Here we compare 13 lithium interstitials by their maximum gap near the Fermi level and maximum shift of a host atom. All values come from calculations with PBEsol in VASP.

```
crystal     crystal structure                                                                       defect  max. gap near the Fermi level (eV)  max. shift of a host atom (Å)
NaH                 rock salt                                            Li interstitial, cell of 33 atoms                                 3.5                           0.40
BaSnO3       cubic perovskite                                            Li interstitial, cell of 36 atoms                                 0.9                           0.37
ZrHf2GeO8                P2/m                                            Li interstitial, cell of 25 atoms                                 2.4                           0.35
BaPbO3                   Imma                                            Li interstitial, cell of 31 atoms                                 0.3                           0.35
MgZnO2                   R-3m  Li interstitial, +2.4% biaxial strain in the (0001) plane, cell of 29 atoms                                 2.3                           0.34
NaF                 rock salt                                            Li interstitial, cell of 33 atoms                                 6.1                           0.34
SiGe3Sn2N8               C2/m                                            Li interstitial, cell of 29 atoms                                 0.8                           0.31
Pb2TeS                   R-3m                                            Li interstitial, cell of 29 atoms                                 0.4                           0.28
Ba2ZnN2                I4/mmm                                            Li interstitial, cell of 26 atoms                                 0.4                           0.27
Sc2GaN3                 P-3m1  Li interstitial, −0.5% biaxial strain in the (0001) plane, cell of 25 atoms                                 0.7                           0.23
Ge3N4                   I-43d                                            Li interstitial, cell of 29 atoms                                 1.8                           0.21
AlSb              zinc blende                                            Li interstitial, cell of 33 atoms                                 1.1                           0.07
GaAlP2                    R3m                                            Li interstitial, cell of 33 atoms                                 1.3                           0.07
```

- The maximum gap near the Fermi level ranges from 0.3 eV for the Li interstitial in BaPbO3 to 6.1 eV for the Li interstitial in NaF.
- Knowing the maximum gap near the Fermi level of a crystal in this table tells us little about its maximum shift of a host atom.
- The 3 crystals that contain barium have a mean maximum gap near the Fermi level of 0.5 eV, the others a mean of 2.0 eV.